Calculated values of surface energy and mean nearest-neighbour distance for films with (010) faces

For 12 films with (010) faces, the following table gives the surface energy and mean nearest-neighbour distance. These values come from calculations with PET-OMat-S, carried out in UPET.

```
crystal,crystal structure,film,surface energy (J/m²),mean nearest-neighbour distance (Å)
CsRbLu2Se4(010),C2/m,6.3 Å,0.48,2.935
Ga(010),Cmce,3.8 Å,0.55,2.655
YS2(010),C2/m,8.5 Å,0.65,2.474
GaIn3N4(010),Cm,3.5 Å,1.01,1.965
PdSi(010),Pnma,3.4 Å,1.16,2.362
NiPtSiGe(010),P2_1/m,5.3 Å,1.31,2.330
TiAl4Ni(010),Amm2,3.9 Å,1.41,2.509
TiIrSi2(010),Pmc2_1,14.0 Å,1.45,2.409
HfTiSi2(010),P2_1/m,5.5 Å,1.81,2.504
TiSi(010),Pnma,7.3 Å,1.87,2.469
TiMo(010),Cmmm,21.0 Å,1.95,2.665
CoNiRu(010),Imm2,5.3 Å,2.63,2.477
```

The surface energy does not appear to follow the mean nearest-neighbour distance in any clear way for these crystals. The two ends of the table in mean nearest-neighbour distance are CsRbLu2Se4(010), with 2.935 Å, and GaIn3N4(010), with 1.965 Å, the former having the largest mean nearest-neighbour distance and the latter the smallest mean nearest-neighbour distance.